We computed density and elastic constant C33 with MACE-MPA-0 in MACE for 10 crystals that contain vanadium, and the table gives the results.

\begin{tabular}{lrrr}
\hline
crystal & structure & density (g/cm³) & C33 (GPa) \\
\hline
VPbB2O6 & R-3 & 5.38 & 89 \\
YScV2O6 & P-3m1 & 4.45 & 218 \\
TaNb2VC3 & R3m & 9.07 & 326 \\
K2TaVO6 & P4/mmm & 5.46 & 370 \\
VMnP & P4/nmm & 6.43 & 377 \\
TiTa2VC2 & P3m1 & 10.35 & 393 \\
ZrHfVN3 & I4mm & 9.00 & 413 \\
VFe3N & P4/mmm & 7.07 & 470 \\
Ta2VWC2 & P3m1 & 13.33 & 498 \\
VWN2 & P-3m1 & 11.45 & 719 \\
\hline
\end{tabular}

The elastic constant C33 and the density tend to go up together: where the elastic constant C33 is higher, the density is mostly higher as well. Look at VMnP and TaNb2VC3 to see that the rule is not strict: VMnP has a higher elastic constant C33 (377 GPa against 326 GPa), but a lower density (6.43 g/cm³ against 9.07 g/cm³). Of all entries, Ta2VWC2 has the highest density, at 13.33 g/cm³, and YScV2O6 the lowest, at 4.45 g/cm³. If we split the table, the 3 crystals that contain oxygen average 5.10 g/cm³ in density, the remaining ones 9.53 g/cm³.